Calculated mean nearest-neighbour distance, formation energy and density for crystals that contain carbon

This table reports the mean nearest-neighbour distance, formation energy and density of 15 crystals that contain carbon, calculated with PBEsol using GPAW 26.7.0. Mean atomic masses were obtained from the formulas and are not outputs of the calculations.

```
crystal      structure  mean nearest-neighbour distance (Å)  formation energy (eV/atom)  mean atomic mass (u)  density (g/cm³)
K2SrC2O6          R-3m                                 1.68                      -2.066                 25.98             2.92
Si2C              Imma                                 1.82                       0.383                 22.73             3.11
Al8Ge3C3          C2/m                                 2.10                       0.176                 33.56             3.51
SnC3O8              C2                                 1.42                      -1.106                 23.56             4.17
Ti2CN             Pmmm                                 2.11                      -1.427                 30.44             5.25
Ti3CN2            Cmmm                                 2.11                      -1.602                 30.60             5.34
SiSn2C           P-4m2                                 2.33                       0.657                 69.38             5.48
Ti4V4CN7          Amm2                                 2.05                      -1.397                 31.58             5.82
Nb6C5N           P-31m                                 2.21                      -0.696                 52.62             8.06
TaNb2SbC2S2       Pmm2                                 2.33                      -0.383                 72.08             8.09
TiTaC2          P4/mmm                                 2.18                      -0.849                 63.21            10.00
Hf2CS         P6_3/mmc                                 2.37                      -1.446                100.26            11.44
Hf5TaC4          P-3m1                                 2.22                      -0.708                112.14            12.77
Hf2TlC        P6_3/mmc                                 2.47                      -0.716                143.34            13.67
Hf3Ta5C5            Cm                                 2.19                      -0.712                115.41            14.16
```

- In most cases, a higher mean atomic mass goes together with a higher density.
- This does not hold for Al8Ge3C3 compared with Ti2CN. With a higher mean atomic mass, 33.56 u versus 30.44 u, Al8Ge3C3 nonetheless has a lower density, 3.51 g/cm³ versus 5.25 g/cm³.
- The lower density of Al8Ge3C3 compared with Ti2CN comes from the volume per atom, which is 15.874 Å³ against 9.633 Å³. This larger volume more than makes up for the heavier atoms of Al8Ge3C3.
- The 4 crystals that contain hafnium have a mean density of 13.01 g/cm³, compared with 5.61 g/cm³ for the rest.
- Among these crystals, Hf3Ta5C5 has the highest density, 14.16 g/cm³, and K2SrC2O6 the lowest density, 2.92 g/cm³.